Density, Debye temperature and elastic constant C12 across a set of crystals of space group P-6m2

The table below lists the density, Debye temperature and elastic constant C12 of 16 crystals of space group P-6m2, which I calculated with PET-OMat-S in UPET.

| crystal | density (g/cm³) | elastic Debye temperature (K) | C12 (GPa) |
|---|---|---|---|
| Mg7Cd | 2.63 | 322.5 | 22.3 |
| Ca3Te2Se | 4.06 | 246.8 | 24.9 |
| LaCdGe | 6.86 | 257.1 | 49.0 |
| Fe7Ru | 9.46 | 526.8 | 54.1 |
| Ti2PI | 5.56 | 405.3 | 54.5 |
| CuAuSn2 | 9.57 | 192.1 | 59.8 |
| LaInGe | 6.76 | 204.0 | 61.0 |
| ScZrInC | 5.87 | 380.0 | 61.8 |
| Cr3W2N5 | 10.63 | 549.9 | 65.0 |
| Hf6VSiC4 | 11.23 | 409.9 | 89.7 |
| Ti6CrGeC4 | 5.20 | 644.3 | 118.6 |
| Co5Cu3 | 8.99 | 423.3 | 134.1 |
| NbCo6Mo | 9.58 | 502.9 | 169.3 |
| V5W2N7 | 9.33 | 771.7 | 180.5 |
| WMoN2 | 12.62 | 498.5 | 206.2 |
| NbMo3N4 | 8.80 | 747.3 | 213.7 |

There was a general tendency for a higher Debye temperature to go with a higher elastic constant C12. One exception was Mg7Cd: its Debye temperature was higher than that of CuAuSn2 (322.5 K against 192.1 K), yet its elastic constant C12 was lower (22.3 GPa against 59.8 GPa). The lowest Debye temperature belonged to CuAuSn2 (192.1 K) and the highest Debye temperature to V5W2N7 (771.7 K).